**Computed minimum direct gaps for crystals of three elements**

Using PBE+D3(BJ) as implemented in ABINIT, we computed the minimum direct gaps of 11 crystals of three elements. The table below summarizes these values. The crystal structures used here had been relaxed beforehand with a different method, PBE. The mean atomic mass is included for reference and is obtained from the formula alone, not from the calculations.

| crystal | structure | minimum direct gap (eV) | mean atomic mass (u) |
|---|---|---|---|
| Al3Sb2As | Imm2 | 1.010 | 67 |
| CaCd2As2 | P-3m1 | 0.199 | 83 |
| Sr4P2O | I4/mmm | 1.312 | 61 |
| GaAlAs2 | P3m1 | 0.746 | 62 |
| Cs2SnCl6 | Fm-3m | 2.590 | 66 |
| Li7AuO4 | R-3m | 2.745 | 26 |
| GaAlP2 | P3m1 | 1.641 | 40 |
| GaAlSb2 | P3m1 | 0.233 | 85 |
| Zn2TeS | P3m1 | 0.238 | 73 |
| Sr4As2O | I4/mmm | 1.275 | 74 |
| Si5SnC6 | P3m1 | 2.526 | 28 |

Of all the entries, Li7AuO4 reaches the largest minimum direct gap, 2.745 eV, whereas CaCd2As2 shows the smallest, 0.199 eV. The minimum direct gap and the mean atomic mass largely run against each other, so a larger minimum direct gap mostly comes with a lower mean atomic mass. The trend does not hold for Cs2SnCl6 and Sr4P2O. Although the minimum direct gap of Cs2SnCl6, 2.590 eV, is larger than that of Sr4P2O, 1.312 eV, its mean atomic mass is higher, at 66 u against 61 u. The comparison of Sr4As2O with GaAlAs2 departs from the tendency as well, since Sr4As2O has the larger minimum direct gap, 1.275 eV compared with 0.746 eV, while its mean atomic mass is higher, at 74 u against 62 u. The minimum direct gap drops steadily along GaAlP2 1.641 eV, GaAlAs2 0.746 eV, GaAlSb2 0.233 eV, in which only one element changes, each time to the next member down its group.